## Band gap and formation energy across crystals that contain bromine

We calculated the band gap and formation energy of 13 crystals that contain bromine with r2SCAN, using GPAW 26.7.0, and collected the results in the table below. The mean atomic mass comes straight from the formula, not from the calculations.

| crystal | band gap (eV) | mean atomic mass (u) | formation energy (eV/atom) |
|---|---|---|---|
| Na3BrCl2 (I4/mmm) | 5.5 | 37 | -2.021 |
| Cs3MgBr5 (I4/mcm) | 4.6 | 91 | -2.075 |
| Li6VBr2Cl6 (Fm-3m) | 2.6 | 31 | -1.923 |
| In4Br7 (R-3m) | 2.6 | 93 | -1.009 |
| Cs4Cd3PbBr12 (Im-3m) | 2.4 | 102 | -1.599 |
| Tl2IBr (P4/mmm) | 2.1 | 154 | -0.943 |
| CsGeIBr2 (Amm2) | 1.0 | 98 | -1.271 |
| Cu2HgBr4 (I-42m) | 0.4 | 92 | -0.552 |
| SrCaAsBr (P4/mmm) | 0.2 | 71 | -1.770 |
| Pd2Sb2PBr (P2_1) | 0.0 | 95 | -0.321 |
| CuAuBr2 (R-3m) | 0.0 | 105 | -0.107 |
| Cs2CuPbBr6 (Fm-3m) | 0.0 | 102 | -1.404 |
| Au4BrN (I-4m2) | 0.0 | 147 | 0.588 |

On the whole, the formation energy drops as the band gap rises, though not in every case. In4Br7 and SrCaAsBr are an exception. In4Br7 has a larger band gap than SrCaAsBr (2.6 eV and 0.2 eV), but a higher formation energy (-1.009 eV/atom and -1.770 eV/atom).